# A table of crystals that contain sodium with band gap and minimum optical phonon frequency

We ran PBEsol in the unnamed code on 15 crystals that contain sodium. What came out is the band gap and minimum optical phonon frequency you see in the table. The mean atomic mass is here for reference. It's fixed by the formula, not computed.

\begin{tabular}{lrrrr}
\hline
crystal & structure & mean atomic mass (u) & band gap (eV) & min. optical phonon at Γ (cm⁻¹) \\
\hline
NaLaHf2O6 & P4/mmm & 61.5 & 3.5 & -76 \\
Na4TiP2O9 & Cmme & 21.6 & 2.9 & -101 \\
NaLiCu2S2 & Immm & 36.9 & 1.5 & -26 \\
NaTaSO2 & P4/mmm & 53.6 & 1.3 & -134 \\
NaMgAlSe3 & C2/c & 51.9 & 1.1 & -153 \\
NaMgAs & P4/nmm & 40.7 & 1.0 & 83 \\
Na3SbSe4 & I-43m & 63.3 & 0.9 & 61 \\
Na2LiCuSe2 & P-6m2 & 45.7 & 0.3 & 63 \\
KNaTa2Se6 & P4/mmm & 89.8 & 0.0 & -37 \\
NaAuSe & P6\_3/mmc & 99.6 & 0.0 & 29 \\
NaCuSi & P6\_3/mmc & 38.2 & 0.0 & 65 \\
NaAu2 & cubic Laves & 139.0 & 0.0 & 60 \\
NaAu2 & P6/mmm & 139.0 & 0.0 & 23 \\
NaHgP & P4/nmm & 84.9 & 0.0 & -46 \\
Na3Bi & P6\_3/mmc & 69.5 & 0.0 & 33 \\
\hline
\end{tabular}

There are 3 crystals here that contain oxygen. On average their band gap is 2.6 eV, against 0.4 eV for the remaining ones. Put the mean atomic mass next to the band gap. Mostly, when one goes up, the other goes down. But look at NaLaHf2O6 and NaCuSi. NaLaHf2O6 has the higher mean atomic mass, 61.5 u against 38.2 u. Yet its band gap is larger: 3.5 eV against 0.0 eV.

The table lists phonon frequencies. A negative number in it is really an imaginary frequency. And an imaginary frequency means the structure isn't stable in this form.